What follows are the calculated maximum zone-centre phonon frequency without LO shift, mean nearest-neighbour distance, density and minimum optical phonon frequency of 7 crystals that contain boron. The method was MACE-MPA-0, and the program was MACE.

| crystal | structure | max. phonon at Γ, no LO shift (cm⁻¹) | mean nearest-neighbour distance (Å) | density (g/cm³) | min. optical phonon at Γ (cm⁻¹) |
|---|---|---|---|---|---|
| Al2B2AsN3 | Amm2 | 1105.9 | 1.647 | 3.000 | 83 |
| Sc2BN3 | P3m1 | 999.3 | 1.834 | 3.370 | -276 |
| VBC2 | R3m | 622.9 | 1.741 | 3.987 | 98 |
| YScBN3 | Imm2 | 692.0 | 1.932 | 4.374 | -694 |
| LaScB4C4 | P4/m | 1365.0 | 1.758 | 4.443 | -83 |
| ScIn6BN8 | P-42m | 696.1 | 1.987 | 6.279 | 86 |
| Fe5CoNi2B8 | Pm | 691.5 | 1.957 | 7.194 | 124 |

In most cases, the crystals with the larger mean nearest-neighbour distance also show the higher density. The tendency does not hold for Sc2BN3 and VBC2. Of the two, Sc2BN3 has the larger mean nearest-neighbour distance, at 1.834 Å compared with 1.741 Å. But its density of 3.370 g/cm³ is lower than the 3.987 g/cm³ of VBC2.

The phonon frequencies are listed below. Where a value is negative, the frequency is in fact imaginary. That is a sign that this arrangement of atoms is not stable.